Below are minimum direct gaps for 10 crystals that contain oxygen. The values were computed with PBE0@PBE, using GPAW. The crystal structures were relaxed beforehand with r2SCAN. Mean atomic masses are taken from the formulas, not from the calculations.

```
crystal	structure	mean atomic mass (u)	minimum direct gap (eV)
HfO2	P4_2/nmc	70	7.38
CsLaSn2O6	P4/mmm	61	3.64
SrZr2PbO6	Cmmm	57	5.04
TaNbO5	Cm	51	5.54
Sr2Zr3SnO9	P4/mmm	47	4.75
Mg3Hf2O7	Cmc2_1	45	6.98
MgZn2CdO4	P3m1	41	2.04
SrCaZr2O6	Cmmm	41	5.99
GeO2	P3_221	35	6.21
SrZrAl2O6	R32	33	6.12
```

Sorting by minimum direct gap gives no clear pattern in mean atomic mass. HfO2 has the largest minimum direct gap in the table (7.38 eV), MgZn2CdO4 the smallest (2.04 eV). Not all of these crystals are known to be makeable. Calculations of this kind cannot show this, and some exist only on paper.